Comparison of crystals that contain titanium by calculated effective electron mass, heat capacity at 300 K, shear modulus and longitudinal speed of sound

The table reports effective electron mass, heat capacity at 300 K, shear modulus and longitudinal speed of sound for 7 crystals that contain titanium. These values were not measured but calculated, with PBEsol in VASP.

| crystal | structure | electron mass (mₑ) | isobaric heat capacity at 300 K (J/(K·mol of atoms)) | shear modulus (GPa) | longitudinal speed of sound (km/s) |
|---|---|---|---|---|---|
| Hf3TiNi4Sn4 | P-43m | 0.6 | 23.7 | 81.3 | 5.0 |
| HfTi3Ni4Sn4 | P-43m | 0.7 | 23.4 | 75.8 | 5.4 |
| TiNiSn | half-Heusler | 0.7 | 23.3 | 74.0 | 5.7 |
| Ti4Ni3PtGe4 | P-43m | 0.8 | 23.0 | 81.1 | 5.9 |
| Ba2TiSnO6 | Fm-3m | 0.5 | 20.8 | 103.5 | 6.7 |
| Zr3TiO8 | C222 | 0.8 | 19.1 | 41.0 | 7.2 |
| ZrTi3O8 | C222 | 0.6 | 18.9 | 49.0 | 7.8 |

- The heat capacity at 300 K is highest for Hf3TiNi4Sn4 (23.7 J/(K·mol of atoms)) and lowest for ZrTi3O8 (18.9 J/(K·mol of atoms)).
- Ordering the table by longitudinal speed of sound reproduces the order by heat capacity at 300 K exactly, but reversed.
- Averaged over the 3 crystals that contain oxygen, the heat capacity at 300 K is 19.6 J/(K·mol of atoms). For the other crystals, the average is 23.4 J/(K·mol of atoms).